# Computed density of states near the Fermi level, change in volume per atom and substitution energy for a set of tin-doped crystals

Calculated values of density of states near the Fermi level, change in volume per atom and substitution energy are given for 6 tin-doped crystals. All calculations were carried out in VASP at the PBEsol level.

| crystal | crystal structure | defect | DOS within 0.4 eV of the Fermi level (states/eV per atom) | change in volume (%) | substitution energy (eV) |
|---|---|---|---|---|---|
| IrO2 | P4_2/mnm | Sn-doped, cell of 24 atoms | 0.450 | 1.95 | −1.959 |
| Zr3HfN4 | R-3m | Sn-doped, cell of 32 atoms | 0.343 | 1.44 | 6.516 |
| Rh | fcc | Sn-doped, cell of 27 atoms | 1.386 | 1.51 | −0.587 |
| CaZn2Sb2 | P-3m1 | Sn-doped, cell of 30 atoms | 0.116 | −0.31 | 0.662 |
| TaC | rock salt | Sn-doped, cell of 32 atoms | 0.315 | 1.25 | 5.495 |
| TiN | rock salt | Sn-doped, cell of 32 atoms | 0.365 | 2.37 | 6.587 |

The density of states near the Fermi level ranges from 0.116 states/eV per atom for Sn-doped CaZn2Sb2 to 1.386 states/eV per atom for Sn-doped Rh. For most crystals in the table, a larger change in volume per atom is accompanied by a higher density of states near the Fermi level. Against this tendency, the density of states near the Fermi level of Sn-doped TiN (0.365 states/eV per atom) is lower than that of Sn-doped Rh (1.386 states/eV per atom), even though the change in volume per atom of Sn-doped TiN (2.37 %) is larger than that of Sn-doped Rh (1.51 %). The defect energies are calculated for neutral defects, with atoms exchanged with the pure elements.